**The band gaps of crystals that contain magnesium**

For 9 crystals that contain magnesium, the band gaps given below were calculated with PBE+U using VASP 6.6.1. A relaxation with PBE preceded these calculations and supplied the crystal structures. The column for mean atomic mass reflects only the formula of each crystal, not any calculated property.

```
crystal,structure,band gap (eV),mean atomic mass (u)
MgZnO2,Cmmm,2.43,30.4
MgTi2ZnO6,R3,3.86,28.1
MgCO3,R-3c,4.98,16.9
La2MgTiO6,R-3,3.73,44.6
La2MgMoO6,R-3,0.00,49.4
MgMnSe2,P-4m2,2.50,59.3
La2MgCrO6,R-3,0.00,45.0
Mg3Zn2O5,R-3m,2.85,28.4
MgZnSeS,P3m1,2.06,50.2
```

A higher mean atomic mass tends to go with a smaller band gap, although not in every case. MgMnSe2 has a higher mean atomic mass than La2MgCrO6 (59.3 u against 45.0 u), yet its band gap is larger, at 2.50 eV against 0.00 eV. The 3 crystals that contain lanthanum have a mean band gap of 1.24 eV. For the others, the mean is 3.11 eV. Calculations of this kind do not establish whether all of these crystals can be synthesized, and some of them exist only as theoretical structures.